Table of elastic constant C33, lattice parameter a and transverse speed of sound for crystals of space group P-42m

The table lists elastic constant C33, lattice parameter a and transverse speed of sound for 13 crystals of space group P-42m, calculated with MACE-MPA-0 in MACE.

```
crystal     C33 (GPa)   a (Å)  transverse speed of sound (km/s)
AlGaIn2Sb4         64  6.3945                               2.0
Ga2FeTe4           46  6.0377                               1.8
ZrHf2NbO8         321  5.1153                               2.1
Si6SnC             85  5.4625                               2.8
AlGaIn2N4         182  4.7042                               3.3
AlGaIn2As4         82  5.9512                               2.3
AlGaB2N4          385  4.0033                               5.6
CaCdHg6S8          56  6.0419                               1.4
CaBe6CdS8         105  5.2156                               2.9
AlGaIn2P4         115  5.7264                               3.1
AlGaB2As4         149  5.1523                               2.9
ScAl2GaN4         261  4.5353                               4.6
Si6SnPb            94  5.7238                               2.5
```

Of all entries, AlGaB2N4 has the highest transverse speed of sound, at 5.6 km/s, and CaCdHg6S8 the lowest, at 1.4 km/s. Crystals whose lattice parameter a is larger tend to have a lower transverse speed of sound. This does not hold for AlGaIn2P4 and ZrHf2NbO8. Although AlGaIn2P4 has the larger lattice parameter a (5.7264 Å against 5.1153 Å), its transverse speed of sound of 3.1 km/s is higher than the 2.1 km/s of ZrHf2NbO8.